Here, 10 selenium vacancies in crystals that contain selenium are listed with their defect formation energy, outward shift of the neighbours and maximum shift of a host atom. Each value was computed with MACE-MPA-0 in MACE.

| crystal | crystal structure | defect | defect formation energy (eV) | mean outward shift of neighbours (Å) | max. shift of a host atom (Å) |
|---|---|---|---|---|---|
| TaCu3Se4 | P-43m | Se vacancy, cell of 31 atoms | 3.14 | 0.2 | 0.240 |
| Bi2Se | P-3m1 | Se vacancy (6-fold site), cell of 35 atoms | 1.20 | 0.1 | 0.176 |
| PdSe2 | Pa-3 | Se vacancy, cell of 23 atoms | 0.42 | 0.0 | 0.142 |
| InBiSe3 | – | Se vacancy (next to 2 Bi and 1 In), sheet, cell of 19 atoms | 1.44 | 0.0 | 0.289 |
| Sr2SeS | P4/nmm | Se vacancy (site 2 of 2), cell of 31 atoms | 4.74 | 0.0 | 0.065 |
| Pb4Se3S | P4/mmm | Se vacancy (site 1 of 2), cell of 31 atoms | 2.08 | 0.0 | 0.202 |
| CdPb2SeS2 | P-3m1 | Se vacancy, cell of 23 atoms | 1.79 | 0.0 | 0.328 |
| GaSe | – | Se vacancy, sheet, cell of 31 atoms | 2.29 | −0.2 | 0.420 |
| Cd6TeSe5 | Cm | Se vacancy (site 5 of 5), cell of 23 atoms | 2.71 | −0.3 | 1.453 |
| Ga6TeSe5 | – | Se vacancy (site 3 of 3), sheet, cell of 35 atoms | 2.72 | −0.4 | 0.441 |

Among these crystals, the maximum shift of a host atom is largest for the Se vacancy in Cd6TeSe5, with 1.453 Å. It is smallest for the Se vacancy in Sr2SeS, with 0.065 Å. The columns for maximum shift of a host atom and outward shift of the neighbours show a trend. The outward shift of the neighbours mostly decreases as the maximum shift of a host atom increases. Comparing the Se vacancy in TaCu3Se4 and the Se vacancy in Sr2SeS shows an exception. The maximum shift of a host atom is larger for the Se vacancy in TaCu3Se4 (0.240 Å) than for the Se vacancy in Sr2SeS (0.065 Å). The outward shift of the neighbours, however, is larger for the Se vacancy in TaCu3Se4 (0.2 Å) than for the Se vacancy in Sr2SeS (0.0 Å). All defects here carry no charge. The energies refer to atoms exchanged with the pure elements.